Crystals that contain oxygen: minimum direct gaps

This table contains calculated values of minimum direct gaps for 11 crystals that contain oxygen. The calculations used PBE and were carried out in FLEUR MaX-R8.1. Atomic positions and cell parameters were taken from a preceding PBEsol relaxation. The mean atomic mass is not a calculated result. It follows directly from the chemical formula.

| crystal | structure | minimum direct gap (eV) | mean atomic mass (u) |
|---|---|---|---|
| HfO2 | Pbcn | 4.8 | 70.2 |
| ScZnAlO4 | R3m | 3.3 | 28.8 |
| Ba2NbAlO6 | Fm-3m | 3.1 | 49.1 |
| ZrSi3O8 | Cmmm | 3.0 | 25.3 |
| MgZnO2 | R-3m | 3.0 | 30.4 |
| LuTaO4 | I-4m2 | 3.0 | 70.0 |
| SiGe3O8 | C2/m | 2.3 | 31.2 |
| PbTiO3 | Amm2 | 2.3 | 60.6 |
| SrZr2Nb2Pb2O12 | R-3m | 2.3 | 55.9 |
| Li2ScRhO4 | P-3m1 | 1.4 | 28.2 |
| ZrGeO4 | P-4m2 | 1.2 | 38.0 |

Of all entries, HfO2 has the largest minimum direct gap, 4.8 eV, and ZrGeO4 the smallest, 1.2 eV. From these data, no systematic connection between mean atomic mass and minimum direct gap can be stated. A close match in mean atomic mass between HfO2 and LuTaO4 (70.2 u, 70.0 u) is accompanied by a clear difference in minimum direct gap (4.8 eV, 3.0 eV).